**Table of minimum direct gap and effective electron mass for crystals that contain hafnium**

We calculated the minimum direct gap and effective electron mass of 7 crystals that contain hafnium. The method was PBEsol+U, and the program was Quantum ESPRESSO. The structures used here come from an earlier relaxation with PBE. The mean atomic mass is not a calculated result. It follows from the formula.

| crystal | minimum direct gap (eV) | electron mass (mₑ) | mean atomic mass (u) |
|---|---|---|---|
| HfTiPb2O6 (Pmm2) | 2.809 | 0.3 | 74 |
| HfTiPb2O6 (P4mm) | 2.753 | 0.3 | 74 |
| ZrHfPb2O6 (P4mm) | 2.598 | 0.3 | 78 |
| HfTiPb2O6 (Imm2) | 2.849 | 0.3 | 74 |
| HfSiO4 (I4_1md) | 3.219 | 0.5 | 45 |
| BaSrHf2O6 (P4/mmm) | 3.942 | 0.5 | 68 |
| Ba2HfTiO6 (Pmm2) | 3.074 | 0.9 | 60 |

The table shows a trend. When the minimum direct gap is larger, the mean atomic mass is mostly lower. HfSiO4 and BaSrHf2O6 are a counterexample. With 3.942 eV against 3.219 eV, BaSrHf2O6 has the larger minimum direct gap. But its mean atomic mass is higher: 68 u, against 45 u for HfSiO4. Of all crystals here, BaSrHf2O6 has the largest minimum direct gap. Its value is 3.942 eV. The smallest minimum direct gap belongs to ZrHfPb2O6, with 2.598 eV.